Computed values of the minimum direct gaps are given for 13 crystals that contain silicon. We used PBEsol within GPAW 26.7.0. The crystal structures were relaxed beforehand with HSE06. The mean atomic mass is not a computed result. It follows directly from the chemical formula.

```
crystal        structure  minimum direct gap (eV)  mean atomic mass (u)
Cu2HgSiTeSeS2         Cm                      0.3                    78
CdCuAgSiTe4          I-4                      0.2                   103
TiSiO4             F-43m                      4.3                    23
SiPbO4             F-43m                      1.0                    50
HfSiO4             F-43m                      5.1                    45
SiO2               I-42d                      6.8                    20
Ag2SiSe3          Cmc2_1                      0.7                    80
CdCu2SiS4         Pmn2_1                      0.9                    49
SiS2               I-42d                      3.3                    31
ZrSiO4             F-43m                      5.1                    31
ZnCu2SiS4         Pmn2_1                      1.2                    44
SiGeO4             F-43m                      4.5                    27
SnSiO4             F-43m                      3.0                    35
```

At 6.8 eV, SiO2 shows the largest minimum direct gap of the set. CdCuAgSiTe4 shows the smallest, with 0.2 eV. We observe an inverse trend between the mean atomic mass and the minimum direct gap. Exceptions may occur. An exception appears for HfSiO4 and SiS2. Their mean atomic masses are 45 u and 31 u, so the mean atomic mass of HfSiO4 is higher. Their minimum direct gaps are 5.1 eV and 3.3 eV, so the minimum direct gap of HfSiO4 is larger. We separate the 7 crystals that contain oxygen from the rest. Their mean minimum direct gap is 4.3 eV, against 1.1 eV for the others.